**Effective hole mass, effective electron mass and band gap in crystals that contain indium**

Using PBE+D3 as implemented in SIESTA, the effective hole mass, effective electron mass and band gap were computed for 11 crystals that contain indium. The table summarizes these values. The crystal structures were relaxed beforehand with a different method, PBE. The column for mean atomic mass comes from the chemical formula alone and not from the calculations. Band gaps calculated with PBE+D3 are usually smaller than measured ones.

| crystal | hole mass (mₑ) | electron mass (mₑ) | band gap (eV) | mean atomic mass (u) |
|---|---|---|---|---|
| AlInCdO4 (R3m) | 3.0 | 0.21 | 0.89 | 45.46 |
| InB2P3 (R3) | 0.3 | 0.37 | 0.53 | 38.23 |
| AlIn5P6 (P31m) | 0.2 | 0.08 | 0.98 | 65.58 |
| Cs2InCuBr6 (I4/mmm) | 1.0 | 2.29 | 0.70 | 92.36 |
| AlGa2In2N5 (C222_1) | 0.3 | 0.11 | 0.78 | 46.61 |
| Zn2AlGaIn2O8 (R3m) | 1.6 | 0.22 | 1.48 | 41.79 |
| Al3InO6 (R3) | 2.3 | 0.35 | 3.51 | 29.18 |
| AlGaIn2O6 (R3) | 1.7 | 0.21 | 1.90 | 42.23 |
| AlGaInAs3 (Cm) | 0.1 | 0.03 | 0.44 | 72.72 |
| Al5InP6 (P31m) | 0.4 | 0.34 | 1.87 | 36.30 |
| AlGaIn2Se6 (Cm) | 0.9 | 0.16 | 0.53 | 80.02 |

As a rule, though not without exceptions, the crystals whose band gap is larger are those whose mean atomic mass is lower. Not every pair follows this rule. With 0.98 eV against 0.53 eV, AlIn5P6 has a larger band gap than InB2P3, but its mean atomic mass is higher: 65.58 u compared with 38.23 u. The 4 crystals that contain oxygen have a mean band gap of 1.94 eV, compared with 0.83 eV for the others. The values of band gap span the interval between AlGaInAs3, at 0.44 eV, and Al3InO6, at 3.51 eV.